Table of net spin moments per atom: crystals that contain oxygen

Below are net spin moments per atom for 11 crystals that contain oxygen. The values come from PBE calculations run in VASP 6.6.1. The formula alone gives the mean atomic mass. It is not an output of the calculations.

| crystal | mean atomic mass (u) | net moment per atom (μB) |
|---|---|---|
| GaFeO3 (R-3) | 35 | 0.000 |
| ScTiFe2O6 (R3) | 30 | 0.900 |
| SrCa2Ni3O6 (Cmmm) | 37 | 0.106 |
| MnCO3 (R-3c) | 23 | 0.000 |
| Ni3SO6 (R3) | 30 | 0.600 |
| CdCu5O6 (P3m1) | 44 | 0.156 |
| NdAgO2 (I4_1/amd) | 71 | 0.738 |
| Gd4Lu3ScO12 (P-1) | 70 | 1.400 |
| Sr2RuPbO6 (C2/m) | 58 | 0.197 |
| MnAu4O4 (I-42m) | 101 | 0.078 |
| Cr2BiPO6 (R3) | 44 | 0.600 |

In this table, net spin moment per atom and mean atomic mass show no clear relation.